Mean nearest-neighbour distance, ionisation energy, surface energy and minimum direct gap of films that contain oxygen

The table lists the mean nearest-neighbour distance, ionisation energy, surface energy and minimum direct gap of 14 films that contain oxygen. The values were calculated with PBE in VASP 6.6.1.

| crystal | crystal structure | film | mean nearest-neighbour distance (Å) | ionisation energy (eV) | surface energy (J/m²) | minimum direct gap (eV) |
|---|---|---|---|---|---|---|
| La2MgTiO6(010) | P2_1/c | 11.3 Å | 2.04 | 5.7 | 0.99 | 3.012 |
| AlGaO3(11-20) | R3c | 9.9 Å | 1.87 | 7.1 | 1.56 | 2.132 |
| Al2O3(11-20) | R-3 | 7.3 Å | 1.81 | 7.3 | 1.62 | 3.529 |
| ZnSiO3(100) | C2/m | 5.9 Å | 1.73 | 7.1 | -0.44 | 2.983 |
| Au2O3(010) | Fdd2 | 13.0 Å | 1.99 | 6.6 | 1.08 | 0.268 |
| HfTiO4(100) | P2_1 | 4.9 Å | 1.92 | 7.4 | 1.11 | 2.787 |
| Na2TeO3(100) | Pma2 | 21.2 Å | 2.06 | 4.2 | 0.33 | 3.151 |
| YClO(100) | P4/nmm | 9.8 Å | 2.44 | 6.0 | 0.71 | 4.552 |
| Mg3Zn2O5(100) | C2/m | 4.4 Å | 1.91 | 4.3 | 2.30 | 0.265 |
| MgPbO2(100) | P4/nmm | 8.0 Å | 2.07 | 4.4 | 0.73 | 0.418 |
| GeSnO4(001) | I4_1/a | 10.9 Å | 1.88 | 7.8 | 0.43 | 1.147 |
| SiO2(100) | Pna2_1 | 10.3 Å | 1.59 | 7.0 | 1.93 | 2.239 |
| InGaZnO4(11-20) | R3m | 8.4 Å | 1.97 | 6.1 | 0.97 | 1.407 |
| Rb2O(10-11) | R-3m | 18.2 Å | 2.74 | 1.8 | 0.16 | 0.319 |

The ionisation energy of GeSnO4(001) is 7.8 eV. This is the highest value in the table. The ionisation energy of Rb2O(10-11) is the lowest, at 1.8 eV. The mean nearest-neighbour distance and the ionisation energy tend to move in opposite directions. A larger mean nearest-neighbour distance usually goes with a lower ionisation energy. HfTiO4(100) goes against this tendency when set beside SiO2(100). Its mean nearest-neighbour distance is larger (1.92 Å against 1.59 Å). Its ionisation energy is higher (7.4 eV against 7.0 eV). Mg3Zn2O5(100) and GeSnO4(001) show how the ionisation energy can differ at a similar mean nearest-neighbour distance. The mean nearest-neighbour distance is 1.91 Å and 1.88 Å. The ionisation energy is 4.3 eV and 7.8 eV.